Computed density and elastic constant C11 for crystals with the bcc structure

The entries in the table are the density and elastic constant C11 of 9 crystals with the bcc structure, computed with PET-OMat-S in UPET.

| crystal | density (g/cm³) | C11 (GPa) |
|---|---|---|
| Au | 18.17 | 139.18 |
| Tl | 10.81 | 32.67 |
| Ag | 10.00 | 84.31 |
| Nb | 8.43 | 219.53 |
| Fe | 8.14 | 203.64 |
| Sb | 7.41 | 82.15 |
| Sn | 7.12 | 28.22 |
| Mg | 1.78 | 32.50 |
| Rb | 1.57 | 4.21 |

The highest density in the table belongs to Au (18.17 g/cm³), the lowest to Rb (1.57 g/cm³). If the crystals are compared in pairs, the one with the higher density mostly has the higher elastic constant C11 too. Tl and Fe show that the rule can fail. The density is higher for Tl (10.81 g/cm³) than for Fe (8.14 g/cm³), whereas the elastic constant C11 is lower for Tl (32.67 GPa) than for Fe (203.64 GPa). One more exception involves Au and Nb. If we compare the two, the density of Au is higher, 18.17 g/cm³ against 8.43 g/cm³. Its elastic constant C11, however, is lower: 139.18 GPa for Au and 219.53 GPa for Nb.